Here are 11 crystals that contain silver, each with its elastic constant C44, elastic constant C13 and volume per atom. The numbers come from calculations with PBEsol, run in the unnamed code.

| crystal | structure | C44 (GPa) | C13 (GPa) | volume per atom (Å³) |
|---|---|---|---|---|
| CuAg3 | I4/mmm | 55 | 114.2 | 15.40 |
| ScAgS2 | P-42_1m | 43 | 63.5 | 18.51 |
| ThAg2 | P6/mmm | 35 | 63.9 | 21.99 |
| Cu3AgGe4P4S4 | R3m | 34 | 52.7 | 19.11 |
| SrNiAgAs2 | I-4m2 | 33 | 64.9 | 19.14 |
| Ba2Ag2AsP | P-6m2 | 31 | 31.6 | 25.88 |
| CuAg3Ge4P4S4 | R3m | 28 | 59.3 | 20.47 |
| La6InAg | P-6m2 | 9 | 27.1 | 29.73 |
| Na2TlAgO2 | I4mm | 3 | 29.6 | 17.27 |
| AgSnAs | P4_2/mmc | 2 | 35.9 | 25.45 |
| Na3AgO2 | R-3m | 2 | 29.3 | 19.48 |

- The 3 crystals that contain copper have a mean elastic constant C44 of 39 GPa. The others average 20 GPa.
- As a rule, the elastic constant C13 is higher where the elastic constant C44 is higher.
- Compare La6InAg with AgSnAs. The elastic constant C44 is 9 GPa for La6InAg and 2 GPa for AgSnAs. The elastic constant C13 is 27.1 GPa for La6InAg and 35.9 GPa for AgSnAs. So La6InAg has the higher elastic constant C44 but the lower elastic constant C13.

A calculation does not prove that a crystal can be made. Some of the crystals here exist only on paper.